For 9 films that contain lanthanum, the mean nearest-neighbour distance and band gap were calculated with PBEsol using Quantum ESPRESSO. The results are given below.

| crystal | crystal structure | film | mean nearest-neighbour distance (Å) | band gap (eV) |
|---|---|---|---|---|
| KLaC2O6(100) | Pmn2_1 | 10.2 Å | 1.5258 | 3.593 |
| LaYV2O8(100) | I-4m2 | 10.9 Å | 1.8091 | 2.801 |
| La2MgTiO6(11-20) | R-3 | 11.1 Å | 2.0170 | 3.189 |
| KLaNb2O6(100) | I-42m | 8.5 Å | 2.0715 | 0.000 |
| LaYO3(11-20) | P-3m1 | 7.6 Å | 2.2149 | 2.748 |
| LaRu3SiSb(11-20) | P-6m2 | 11.5 Å | 2.5832 | 0.000 |
| La5Zn2Al3Ge5(110) | – | 8 Å, Zn at the surface | 2.6667 | 0.000 |
| La2Al3In3(0001) | – | 9 Å, In at the surface | 2.9469 | 0.000 |
| NaLaTe2(10-10) | R-3m | 6.6 Å | 3.0406 | 1.248 |

Across the table, the band gap generally falls as the mean nearest-neighbour distance rises. NaLaTe2(10-10) and KLaNb2O6(100) run against this tendency: NaLaTe2(10-10) has the larger mean nearest-neighbour distance (3.0406 Å against 2.0715 Å), yet its band gap is larger (1.248 eV against 0.000 eV). For the 5 crystals that contain oxygen, the mean band gap is 2.466 eV. For the remaining crystals it is 0.312 eV.